# Density and mean nearest-neighbour distance of crystals of space group Cmmm that contain aluminium

We calculated the density and mean nearest-neighbour distance of 15 crystals of space group Cmmm that contain aluminium with r2SCAN. The calculations used the unnamed code. The table gives the results. The mean atomic mass comes from the chemical formula, not from the calculations.

| crystal | density (g/cm³) | mean nearest-neighbour distance (Å) | mean atomic mass (u) |
|---|---|---|---|
| Al3Au5 | 13.47 | 2.7196 | 133 |
| Al3Pt5 | 15.07 | 2.6028 | 132 |
| Al3Ir5 | 15.61 | 2.5913 | 130 |
| Al6CoIr5 | 12.43 | 2.5461 | 98 |
| AlGaCu10Hg4 | 11.24 | 2.5645 | 96 |
| Al2W | 8.77 | 2.6686 | 79 |
| Al3Pd5 | 8.90 | 2.5697 | 77 |
| Al3Rh5 | 9.14 | 2.5617 | 74 |
| Al2In2SbAs2P | 5.66 | 2.7139 | 73 |
| Al6CoRh5 | 7.88 | 2.5354 | 61 |
| TaNbAl6 | 5.76 | 2.7086 | 54 |
| Al4Ni3Ag | 6.36 | 2.5246 | 49 |
| Al3Ni5 | 6.84 | 2.4580 | 47 |
| GaAlN2 | 4.56 | 1.8897 | 31 |
| YAl3N4 | 4.71 | 2.0824 | 28 |

Crystals with a larger mean nearest-neighbour distance tend to have a higher mean atomic mass. TaNbAl6 and Al6CoIr5 go against this trend. The mean nearest-neighbour distance of TaNbAl6 is larger (2.7086 Å against 2.5461 Å). Yet its mean atomic mass is lower: 54 u against 98 u.

With similar mean nearest-neighbour distances of 2.5913 Å and 2.5697 Å, Al3Ir5 and Al3Pd5 still differ in mean atomic mass, at 130 u and 77 u. In the series Al3Ni5 2.4580 Å, Al3Pd5 2.5697 Å, Al3Pt5 2.6028 Å, one element moves down its group. The mean nearest-neighbour distance rises at each step.